For 17 sheets that contain antimony, the table gives the minimum direct gap and mean nearest-neighbour distance as obtained from LDA calculations carried out with CP2K.

```
crystal,form,minimum direct gap (eV),mean nearest-neighbour distance (Å)
Ge2Sb2Se5,2 layers,0.162,2.7610
PbSb2Te4,2 layers,0.362,3.0558
BSb,"parallel, Sb over B",0.418,2.1851
GeBiSbTe4,2 layers,0.456,2.9812
ScSnSbTe4,single layer,0.530,2.9531
GaSb3Te5Se,single layer,0.541,2.8144
ScSbTeSe2,single layer,0.682,2.7726
BiSbTeSe2,"turned 180°, Se over Se",0.828,2.8803
BiSb3Te5Se,single layer,0.872,2.9468
BiSbTe2S,single layer,0.891,2.9088
InSbTe3,single layer,0.976,2.9478
ScSnSbS4,single layer,0.992,2.6372
BiSb3Te4Se2,single layer,0.996,2.9606
Sb2TeSeS,single layer,1.061,2.8045
GaSbSe2S,"turned 180°, Se over S",1.109,2.6036
BiSbN2F2,2 layers,1.845,2.0888
BiSbI6,single layer,2.394,3.0151
```

The largest mean nearest-neighbour distance in the table belongs to PbSb2Te4 (3.0558 Å), the smallest to BiSbN2F2 (2.0888 Å). Knowing the minimum direct gap of a crystal in this table tells us little about its mean nearest-neighbour distance.